**The density, lattice parameter c and mean nearest-neighbour distance of crystals of space group R32 that contain lead**

We have now completed PBE calculations in GPAW for 8 crystals of space group R32 that contain lead, and the table below gives the resulting density, lattice parameter c and mean nearest-neighbour distance for each of them.

| crystal | density (g/cm³) | c (Å) | mean nearest-neighbour distance (Å) |
|---|---|---|---|
| HfAl2PbO6 | 8.25 | 13.050 | 1.99 |
| SnPbO3 | 8.10 | 15.007 | 2.18 |
| Zn5Pb | 7.58 | 18.607 | 2.69 |
| ZrIn2PbO6 | 7.43 | 14.213 | 2.10 |
| PbTiO3 | 7.23 | 14.512 | 2.07 |
| BaAl2PbO6 | 7.02 | 13.589 | 2.04 |
| ZrAl2PbO6 | 6.89 | 13.080 | 1.99 |
| TiAl2PbO6 | 6.30 | 13.260 | 1.93 |

Among these crystals, Zn5Pb has the largest lattice parameter c, at 18.607 Å, while HfAl2PbO6 has the smallest, at 13.050 Å. On the whole, crystals with a larger lattice parameter c also tend to have a larger mean nearest-neighbour distance, although the trend is not without exceptions. This tendency does not hold everywhere. TiAl2PbO6 has a larger lattice parameter c than HfAl2PbO6 (13.260 Å against 13.050 Å), yet its mean nearest-neighbour distance of 1.93 Å is smaller than the 1.99 Å of HfAl2PbO6.